# Calculated minimum optical phonon frequency and lattice parameter a of crystals of space group P3

Using MACE at the MACE-MPA-0 level, the minimum optical phonon frequency and lattice parameter a were worked out for 10 crystals of space group P3, as the table shows.

| crystal | min. optical phonon at Γ (cm⁻¹) | a (Å) |
|---|---|---|
| Si2GeSnTe8 | -52.0 | 6.98 |
| Si2GeSnSe8 | -87.5 | 6.52 |
| K4NbSbO6 | 55.3 | 6.15 |
| HfSi2PbO8 | -85.4 | 5.51 |
| Ba2Al3InO8 | -65.6 | 5.39 |
| HfSi2GeO8 | -32.3 | 5.28 |
| ZrSi2GeO8 | -36.1 | 5.28 |
| Si2GePbO8 | -87.5 | 5.28 |
| Li2MgPbAsPO8 | -55.1 | 5.16 |
| Ta2RuN3 | 11.3 | 5.10 |

Across these crystals, the lattice parameter a and the minimum optical phonon frequency appeared to vary independently. Similar lattice parameters a did not mean similar minimum optical phonon frequencies: Li2MgPbAsPO8 and Ta2RuN3 had 5.16 Å and 5.10 Å, but -55.1 cm⁻¹ and 11.3 cm⁻¹. Among the 6 crystals that contain silicon, the minimum optical phonon frequency averaged -63.5 cm⁻¹, against -13.5 cm⁻¹ among the rest. In the table of phonon frequencies, a negative value stood for an imaginary frequency, which meant that the structure was not stable in this form.